Table of mean nearest-neighbour distance, electron affinity and surface energy for films with (110) faces

For 10 films with (110) faces, the mean nearest-neighbour distance, electron affinity and surface energy were calculated at the PBE level using VASP. The results are collected in the following table.

\begin{tabular}{lrrrrr}
\hline
crystal & crystal structure & film & mean nearest-neighbour distance (Å) & electron affinity (eV) & surface energy (J/m²) \\
\hline
BN(110) & zinc blende & 11.5 Å & 1.535 & 4.2 & 2.782 \\
YNbO4(110) & C2/c & 14.4 Å & 1.949 & 1.9 & 0.996 \\
HfC(110) & zinc blende & 7.1 Å & 2.110 & 3.0 & 1.965 \\
Mg2SO(110) & P4/mmm & 9.7 Å & 2.239 & 2.4 & -0.032 \\
ScCoTe(110) & half-Heusler & 10.7 Å & 2.529 & 3.4 & 1.135 \\
CdS(110) & zinc blende & 16.8 Å & 2.534 & 4.6 & 0.348 \\
TiSnSe4(110) & Imma & 8.0 Å & 2.542 & 5.5 & 0.184 \\
CdSe(110) & zinc blende & 6.6 Å & 2.635 & 4.2 & 0.293 \\
Na2Te(110) & antifluorite & 15.5 Å & 3.123 & 2.7 & 0.267 \\
CsI(110) & rock salt & 13.9 Å & 3.843 & 1.7 & 0.137 \\
\hline
\end{tabular}

The mean nearest-neighbour distance is largest for CsI(110) and smallest for BN(110), at 3.843 Å and 1.535 Å respectively. A larger mean nearest-neighbour distance mostly goes with a lower surface energy in this table. The trend does not hold for every pair. CdSe(110) has the larger mean nearest-neighbour distance (2.635 Å against 2.239 Å), yet its surface energy is higher than that of Mg2SO(110) (0.293 J/m² against -0.032 J/m²).